**Calculated density of states near the Fermi level and work function of films with (110) faces**

Here you find 10 films with (110) faces with their density of states near the Fermi level and work function, all calculated with WC using GPAW 26.7.0. I took crystal structures that had already been relaxed with PBEsol.

| crystal | crystal structure | film | DOS within 0.2 eV of the Fermi level (states/eV per atom) | work function (eV) |
|---|---|---|---|---|
| Ni(110) | fcc | 7.3 Å | 1.74 | 4.574 |
| MnZn(110) | CsCl type | 4.2 Å | 1.42 | 4.510 |
| Mo(110) | bcc | 4.4 Å | 1.02 | 4.479 |
| W(110) | bcc | 4.5 Å | 1.01 | 4.673 |
| WP(110) | I4_1md | 6.8 Å | 0.74 | 4.496 |
| ZrN(110) | rock salt | 4.8 Å | 0.58 | 3.101 |
| ScAl(110) | CsCl type | 16.6 Å | 0.56 | 3.745 |
| WMoSi4(110) | Cmme | 7.8 Å | 0.42 | 4.847 |
| TaNbC2(110) | P4/mmm | 11.1 Å | 0.35 | 3.682 |
| Zn2AgAu(110) | Heusler | 8.8 Å | 0.29 | 4.808 |

The largest work function in the table belongs to WMoSi4(110) (4.847 eV), the smallest to ZrN(110) (3.101 eV). Among these crystals, knowing the density of states near the Fermi level tells me little about the work function. I split the table into the 3 crystals that contain tungsten and the remaining ones. Their mean work functions are 4.672 eV and 4.128 eV.